For 7 point defects in crystals that contain phosphorus, change in volume per atom and distance to the site's neighbours as calculated with PET-OMat-S using UPET 0.3.1.

```
crystal     crystal structure                                            defect  change in volume (%)  mean distance to neighbours (Å)
ZrRuP                   P-62m                        Sb-doped, cell of 27 atoms                   2.9                           2.7966
Cd2Sn2AsP3                 C2                        In-doped, cell of 32 atoms                   0.5                           2.6334
AlInAsP                  Pmm2                                             25% S                  −0.5                           2.5926
GaInP2                    R3m                        Ti-doped, cell of 28 atoms                  −1.4                           2.4042
GaAlP2                  P-4m2                                            25% Fe                  −1.4                           2.3085
GaBP2                     R3m  25% Zn, +1.6% biaxial strain in the (0001) plane                   1.9                           2.2938
YPO4                 I4_1/amd                        Ge-doped, cell of 36 atoms                   2.5                           1.7597
```

Of all entries, Sb-doped ZrRuP has the largest distance to the site's neighbours and Ge-doped YPO4 the smallest distance to the site's neighbours, with 2.7966 Å and 1.7597 Å. No clear link between distance to the site's neighbours and change in volume per atom appears here. The distance to the site's neighbours of GaAlP2 with 25% Fe (2.3085 Å) is close to that of GaBP2 with 25% Zn (2.2938 Å), while their change in volume per atom differs clearly, −1.4 % against 1.9 %.